### Mean nearest-neighbour distance and formation energy across crystals that contain copper

For 8 crystals that contain copper, the table gives the mean nearest-neighbour distance and formation energy as calculated with revTPSS in VASP. The mean atomic mass column is derived from the formula, not computed.

```
crystal,mean nearest-neighbour distance (Å),formation energy (eV/atom),mean atomic mass (u)
CdCuSnO3 (Pmm2),2.000,-0.8027,57.1
TaCu3S4 (P-43m),2.331,-0.5172,62.5
VCu3S4 (P-43m),2.248,-0.5041,46.2
NbCu3S4 (P-43m),2.340,-0.4932,51.5
AlCu3 (I4/mmm),2.549,-0.1863,54.4
LaCu5 (P6/mmm),2.573,-0.1028,76.1
CuSe (wurtzite),2.343,0.0194,71.3
Cu3AsS4 (P-43m),2.368,0.1042,49.2
```

The mean nearest-neighbour distance ranges from 2.000 Å for CdCuSnO3 to 2.573 Å for LaCu5. A higher formation energy tends to go with a larger mean nearest-neighbour distance. Compare CuSe and AlCu3: the formation energy of CuSe is higher (0.0194 eV/atom against -0.1863 eV/atom), but its mean nearest-neighbour distance is smaller (2.343 Å against 2.549 Å). With one element replaced by the next in its group, the mean nearest-neighbour distance follows no single direction: VCu3S4 2.248 Å, NbCu3S4 2.340 Å, TaCu3S4 2.331 Å.